For 7 point defects in crystals that contain silicon, the table gives the maximum shift of a host atom, outward shift of the neighbours and defect formation energy as calculated with MACE-MPA-0 in MACE.

```
crystal,crystal structure,defect,max. shift of a host atom (Å),mean outward shift of neighbours (Å),defect formation energy (eV)
Ti3TaSi4,Pmmm,"Ti-on-Ta antisite, cell of 32 atoms",0.040,-0.018,-0.669
SiP,–,"P vacancy (site 2 of 3), sheet, cell of 35 atoms",0.573,-0.247,1.141
Si4SnC5,I-4m2,"C vacancy (site 1 of 3), cell of 49 atoms",0.064,-0.058,3.341
MgZnSi2N4,P2_1,"Mg-on-Zn antisite, cell of 32 atoms",0.035,0.015,-1.585
SiO2,Imma,"O vacancy (site 1 of 3), cell of 35 atoms",0.362,-0.362,5.777
CeCo2Si2,I4/mmm,"Co-on-Ce antisite, cell of 25 atoms",0.057,-0.006,3.839
SiGe,Pm,"Si-on-Ge antisite (site 1 of 4), cell of 32 atoms",0.035,-0.034,-0.063
```

The outward shift of the neighbours mostly decreases as the maximum shift of a host atom increases: a larger maximum shift of a host atom usually comes with a smaller outward shift of the neighbours. The tendency does not hold for the Co-on-Ce antisite in CeCo2Si2 and the Si-on-Ge antisite in SiGe. With a maximum shift of a host atom of 0.057 Å, the Co-on-Ce antisite in CeCo2Si2 exceeds the Si-on-Ge antisite in SiGe (0.035 Å) in this respect, but its outward shift of the neighbours of -0.006 Å is larger than that of the Si-on-Ge antisite in SiGe, which is -0.034 Å. We treat the defects as neutral and take the pure elements as the reservoirs for exchanged atoms.